### Volume per atom and net spin moment per atom across crystals of space group Pnma

Let's start with the table. It has 16 crystals of space group Pnma, and the volume per atom and net spin moment per atom for each come from calculations with r2SCAN in VASP.

| crystal | volume per atom (Å³) | net moment per atom (μB) |
|---|---|---|
| VPtSi | 14.10 | 0.35 |
| MnSeO3 | 12.31 | 1.00 |
| SrRuO3 | 12.08 | 0.40 |
| LaMnO3 | 12.02 | 0.80 |
| MnCoSi | 12.00 | 1.32 |
| ZrCrO3 | 11.94 | 0.80 |
| LaCrO3 | 11.86 | 0.60 |
| LiV2O5 | 11.70 | 0.12 |
| FePO4 | 11.02 | 0.83 |
| YCrO3 | 10.99 | 0.60 |
| NaTi2O4 | 10.47 | 0.14 |
| LiVPO5 | 10.40 | 0.12 |
| CaMnO3 | 10.36 | 0.60 |
| Fe3C | 9.64 | 1.74 |
| Co3C | 9.03 | 0.97 |
| MnHO2 | 8.75 | 1.00 |

For SrRuO3 and MnCoSi the volume per atom hardly differs (12.08 Å³ and 12.00 Å³), while the net spin moment per atom clearly does (0.40 μB and 1.32 μB). Knowing the volume per atom of a crystal in this table doesn't really tell you much about its net spin moment per atom. The 3 crystals that contain vanadium have a mean net spin moment per atom of 0.20 μB, and the rest have one of 0.83 μB.